**Computed effective electron mass, band gap and Poisson's ratio of crystals of space group Imm2**

For each of 12 crystals of space group Imm2, the table gives the effective electron mass, band gap and Poisson's ratio as calculated with r2SCAN in the unnamed code.

\begin{tabular}{lrrr}
\hline
crystal & electron mass (mₑ) & band gap (eV) & Poisson's ratio \\
\hline
LaYAl2O6 & 0.779 & 4.7 & 0.249 \\
Mg3SeS2 & 0.254 & 3.6 & 0.341 \\
Zn3SeS2 & 0.170 & 2.3 & 0.301 \\
Al5AsP3N & 0.334 & 1.6 & 0.263 \\
Cd3SeS2 & 0.131 & 1.3 & 0.369 \\
TiSnP2N6 & 0.831 & 1.2 & 0.384 \\
BaSrCa2Sb2O & 0.234 & 1.1 & 0.231 \\
Ga5AsP3N & 0.118 & 0.9 & 0.242 \\
In3AsP2 & 0.050 & 0.7 & 0.285 \\
Cs3Rb2Ca2As3 & 0.237 & 0.6 & 0.258 \\
Na2LiLu3Rh3Sb3 & 0.241 & 0.4 & 0.288 \\
In3As2P & 0.027 & 0.4 & 0.285 \\
\hline
\end{tabular}

In this set, TiSnP2N6 has the highest Poisson's ratio and BaSrCa2Sb2O the lowest Poisson's ratio, with values of 0.384 and 0.231. In this table, the effective electron mass and the Poisson's ratio show no clear relation. For the crystals that contain selenium, 3 in all, the mean Poisson's ratio comes to 0.337, against 0.276 for the remaining ones. The calculations here do not establish that each crystal can be made. A few of them exist only on paper.